# Calculated values of mean nearest-neighbour distance, density of states near the Fermi level, work function and surface energy across films with (010) faces that contain germanium

We report the mean nearest-neighbour distance, density of states near the Fermi level, work function and surface energy of 10 films with (010) faces that contain germanium. Every value results from a calculation with LDA in GPAW 26.7.0.

```
crystal	crystal structure	film	mean nearest-neighbour distance (Å)	DOS within 0.2 eV of the Fermi level (states/eV per atom)	work function (eV)	surface energy (J/m²)
Si4GeC(010)	Imm2	7.3 Å	2.126	0.197	4.95	1.41
NiGe(010)	Pnma	3.4 Å	2.326	0.773	5.07	1.62
NiPdSiGe(010)	Pmn2_1	16.6 Å	2.337	0.393	5.00	1.73
TiTaGe2(010)	Amm2	4.5 Å	2.568	1.015	3.84	1.91
HfTiGe2(010)	Amm2	3.8 Å	2.645	1.141	4.28	2.00
Ni2SiGe(010)	P2_1/m	6.7 Å	2.247	0.394	4.97	2.04
NiPtGe2(010)	Pmc2_1	17.8 Å	2.368	0.426	4.99	2.06
TiSiGe(010)	Fdd2	8.5 Å	2.528	0.848	4.06	2.07
TaSiGe(010)	Fdd2	6.5 Å	2.603	0.713	4.50	2.26
W3Si4Ge2(010)	C2/m	9.1 Å	2.514	0.568	4.63	2.39
```

The largest mean nearest-neighbour distance belongs to HfTiGe2(010) (2.645 Å) and the smallest mean nearest-neighbour distance to Si4GeC(010) (2.126 Å). The mean nearest-neighbour distance and the density of states near the Fermi level follow a common trend: where the mean nearest-neighbour distance is larger, the density of states near the Fermi level is usually higher too. One exception is NiPtGe2(010): its mean nearest-neighbour distance is larger than that of NiGe(010) (2.368 Å against 2.326 Å), yet its density of states near the Fermi level is lower (0.426 states/eV per atom against 0.773 states/eV per atom). With almost equal mean nearest-neighbour distance, 2.326 Å for NiGe(010) and 2.337 Å for NiPdSiGe(010), the two crystals still differ clearly in density of states near the Fermi level: 0.773 states/eV per atom against 0.393 states/eV per atom.